# The elastic constant C44, transverse speed of sound and minimum optical phonon frequency of crystals of four elements

In this table you will find 16 crystals of four elements. I computed their elastic constant C44, transverse speed of sound and minimum optical phonon frequency with PET-OMat-S, running UPET.

```
crystal      structure  C44 (GPa)  transverse speed of sound (km/s)  min. optical phonon at Γ (cm⁻¹)
PrMnSO2         P4/mmm         30                               3.1                          −199.96
Zn2SnTe2Se       P-3m1         21                               1.8                           −66.39
ZnCd3Te3Se         R3m         13                               1.7                            24.60
Al2In4Sb3P3       P3m1         24                               2.4                            27.32
AlAgHg2S4        I-42m         25                               1.8                            29.38
ZnCd2Te2Se       I-4m2         22                               1.7                            39.34
SmInRh2Bi         I4mm         15                               1.3                            42.90
TiTaNb2Ni8         R3m         81                               3.0                            54.08
AlGa4P4N           R3m         43                               3.4                            56.88
Al2GaSbAs2       I-4m2         43                               2.8                            65.23
Ta2Nb3V2C7         R3m        205                               4.4                            67.15
Al2Ga2InN5         R3m         80                               4.3                            71.64
NaLi2LaP2        P-3m1         45                               3.5                           108.78
NbGaRhRu          P4mm         81                               2.3                           111.14
Sc2FeBiO6           R3         62                               3.2                           122.83
HfTiVN3           I4mm         93                               4.0                           136.18
```

Broadly, I see minimum optical phonon frequency and elastic constant C44 rising and falling together here, in the sense that a higher minimum optical phonon frequency tends to come with a higher elastic constant C44. Not every pair fits. For SmInRh2Bi and PrMnSO2 the minimum optical phonon frequency is 42.90 cm⁻¹ and −199.96 cm⁻¹, the elastic constant C44 15 GPa and 30 GPa, so SmInRh2Bi has the lower elastic constant C44 in spite of its higher minimum optical phonon frequency. At one end of the range in minimum optical phonon frequency stands HfTiVN3 with 136.18 cm⁻¹, at the other PrMnSO2 with −199.96 cm⁻¹. Keep in mind how I read this table: any negative phonon frequency is an imaginary one, so the structure it belongs to is not stable in this form.